The table below lists the density, volume per atom and elastic constant C44 of 7 crystals of space group P4/mmm, all of which were calculated with GAM in VASP.

| crystal | density (g/cm³) | volume per atom (Å³) | C44 (GPa) |
|---|---|---|---|
| SrCa2AsN | 3.496 | 24.39 | 37.3 |
| SrCa2SbN | 3.899 | 25.86 | 38.4 |
| NbAl3Ni2 | 5.971 | 13.50 | 138.3 |
| TaAl3Ni2 | 7.790 | 13.47 | 142.5 |
| VIr | 14.643 | 13.79 | 193.5 |
| NiPt2Sn | 15.095 | 15.61 | 112.0 |
| HfIr | 17.622 | 17.47 | 104.8 |

- At the upper end of the elastic constant C44 values stands VIr with 193.5 GPa, and at the lower end stands SrCa2AsN with 37.3 GPa.
- A general tendency emerges from the data, in that a lower elastic constant C44 is usually found in crystals with a larger volume per atom.
- An exception to the trend appears when SrCa2SbN is compared with SrCa2AsN. The volume per atom of SrCa2SbN, 25.86 Å³, is larger than that of SrCa2AsN, 24.39 Å³, and still its elastic constant C44 is higher, 38.4 GPa against 37.3 GPa.